The table lists 11 crystals of space group R3m together with their shear modulus, mean nearest-neighbour distance and bulk modulus, calculated with PET-OMAD-S in UPET.

| crystal | shear modulus (GPa) | mean nearest-neighbour distance (Å) | bulk modulus (GPa) |
|---|---|---|---|
| SnPbTeSe | 16.85 | 3.048 | 45 |
| Tl3BiSe3 | 8.68 | 2.869 | 23 |
| Hg5Te3Se2 | 12.09 | 2.720 | 43 |
| ZnHgTeSe | 15.87 | 2.591 | 47 |
| Ge7Pb3 | 19.93 | 2.572 | 47 |
| Mg3CdSeS3 | 15.38 | 2.475 | 54 |
| Si3Ge11 | 42.20 | 2.419 | 69 |
| AlGa4P5 | 44.28 | 2.356 | 79 |
| CaTiPN | 60.66 | 2.301 | 125 |
| Nb3VC2N2 | 127.53 | 2.148 | 288 |
| TaNbC2 | 63.97 | 2.072 | 220 |

The shear modulus and the bulk modulus tend to rise together across the table. A counterexample is provided by SnPbTeSe and Mg3CdSeS3. The shear modulus is 16.85 GPa for SnPbTeSe and 15.38 GPa for Mg3CdSeS3, so that of SnPbTeSe is higher. The bulk modulus is 45 GPa for SnPbTeSe and 54 GPa for Mg3CdSeS3, so that of SnPbTeSe is lower.